The following table gives calculated values of Young's modulus, density, transverse speed of sound and longitudinal speed of sound for 7 crystals that contain fluorine. All calculations used CHGNet 0.3.0 and were run in the chgnet package.

```json
[
  {"crystal": "ZnF2 (Pbcn)", "Young's modulus (GPa)": 69.26, "density (g/cm³)": 4.75, "transverse speed of sound (km/s)": 2.302, "longitudinal speed of sound (km/s)": 5.2},
  {"crystal": "K2NaScF6 (Fm-3m)", "Young's modulus (GPa)": 42.53, "density (g/cm³)": 2.71, "transverse speed of sound (km/s)": 2.449, "longitudinal speed of sound (km/s)": 4.6},
  {"crystal": "K2NiF6 (Fm-3m)", "Young's modulus (GPa)": 26.97, "density (g/cm³)": 3.01, "transverse speed of sound (km/s)": 1.852, "longitudinal speed of sound (km/s)": 3.5},
  {"crystal": "Cs2NiF6 (Fm-3m)", "Young's modulus (GPa)": 9.40, "density (g/cm³)": 3.94, "transverse speed of sound (km/s)": 0.922, "longitudinal speed of sound (km/s)": 2.3},
  {"crystal": "MnIn2F4 (I4/mmm)", "Young's modulus (GPa)": 25.01, "density (g/cm³)": 4.84, "transverse speed of sound (km/s)": 1.366, "longitudinal speed of sound (km/s)": 3.2},
  {"crystal": "FeF2 (rutile)", "Young's modulus (GPa)": 49.95, "density (g/cm³)": 4.05, "transverse speed of sound (km/s)": 2.117, "longitudinal speed of sound (km/s)": 4.7},
  {"crystal": "K2NaRhF6 (Fm-3m)", "Young's modulus (GPa)": 39.14, "density (g/cm³)": 3.43, "transverse speed of sound (km/s)": 2.060, "longitudinal speed of sound (km/s)": 4.2}
]
```

The transverse speed of sound is highest for K2NaScF6 and lowest for Cs2NiF6, at 2.449 km/s and 0.922 km/s respectively. As a rule, though not without exception, a crystal with a higher Young's modulus also has a higher transverse speed of sound. Compare ZnF2 and K2NaScF6: the Young's modulus is 69.26 GPa for ZnF2 and 42.53 GPa for K2NaScF6, so ZnF2 has the higher Young's modulus. Its transverse speed of sound, however, is lower: 2.302 km/s against 2.449 km/s.